# Calculated mean nearest-neighbour distance, work function and density of states near the Fermi level of films with (110) faces

Calculated values of mean nearest-neighbour distance, work function and density of states near the Fermi level are tabulated for 15 films with (110) faces. The method is r2SCAN and the unnamed program.

```
crystal,crystal structure,film,mean nearest-neighbour distance (Å),work function (eV),DOS within 0.2 eV of the Fermi level (states/eV per atom)
Al2Ni3Pt(110),–,"12 Å, Pt at the surface",2.4297,5.16,0.581
AlCo(110),CsCl type,6.0 Å,2.4147,4.87,0.728
BeNi(110),CsCl type,3.7 Å,2.2047,5.02,0.381
Ti2Ta3C5(110),–,"8 Å, Ti at the surface",2.0115,3.67,0.335
Hf3CN2(110),I4/mmm,11.4 Å,2.2123,2.43,0.231
Th(110),fcc,8.8 Å,3.4223,2.86,1.396
TaNbRu2(110),P4/mmm,6.4 Å,2.6514,4.64,0.729
Al2Ni3Sn(110),–,"12 Å, Sn at the surface",2.4635,4.25,0.487
Sc2Ta2GaAs(110),F222,4.5 Å,2.7041,3.83,0.732
Cu(110),–,"11 Å, Cu at the surface",2.4775,4.37,0.275
HfC(110),rock salt,6.6 Å,2.1539,3.24,0.167
TiAlCu2(110),Heusler,6.3 Å,2.5588,4.59,0.794
TiSiGe(110),Fdd2,10.6 Å,2.5547,4.29,0.441
Al2NiRu(110),P4/mmm,8.4 Å,2.4800,4.84,0.470
Zr4AgAu(110),P4/mmm,6.9 Å,2.9163,3.74,1.460
```

Where the density of states near the Fermi level is higher, the mean nearest-neighbour distance is mostly larger too. AlCo(110) and TiSiGe(110) go against this: AlCo(110) has the higher density of states near the Fermi level (0.728 states/eV per atom against 0.441 states/eV per atom), yet its mean nearest-neighbour distance is smaller (2.4147 Å against 2.5547 Å). The largest mean nearest-neighbour distance belongs to Th(110) (3.4223 Å) and the smallest to Ti2Ta3C5(110) (2.0115 Å).